**Crystals that contain vanadium: net spin moment per atom, Drude plasma energy and degree of spin polarisation near the Fermi level**

The table lists net spin moment per atom, Drude plasma energy and degree of spin polarisation near the Fermi level for 6 crystals that contain vanadium. We compute every value with PBE+D3(BJ), running VASP.

```
crystal  structure  net moment per atom (μB)  Drude plasma energy (eV)  degree of spin polarisation (%)
VS2            R3m                     0.250                     2.280                            39.52
HfVSe4        P2/m                     0.189                     2.241                            69.81
VSe2           R3m                     0.276                     2.055                            40.31
VSe2          R-3m                     0.147                     3.332                             2.74
VSe2      P6_3/mmc                     0.282                     1.883                            31.95
V2TeSe3       P3m1                     0.229                     2.936                             1.54
```

The table shows a clear tendency. Crystals whose Drude plasma energy is higher mostly have a net spin moment per atom that is smaller. Not every pair follows it. VS2 has a Drude plasma energy of 2.280 eV and HfVSe4 one of 2.241 eV, but the net spin moment per atom of VS2 is 0.250 μB, which is larger than the 0.189 μB of HfVSe4. With 2.280 eV for VS2 and 2.241 eV for HfVSe4, the Drude plasma energy barely differs, yet we get 0.250 μB and 0.189 μB for the net spin moment per atom.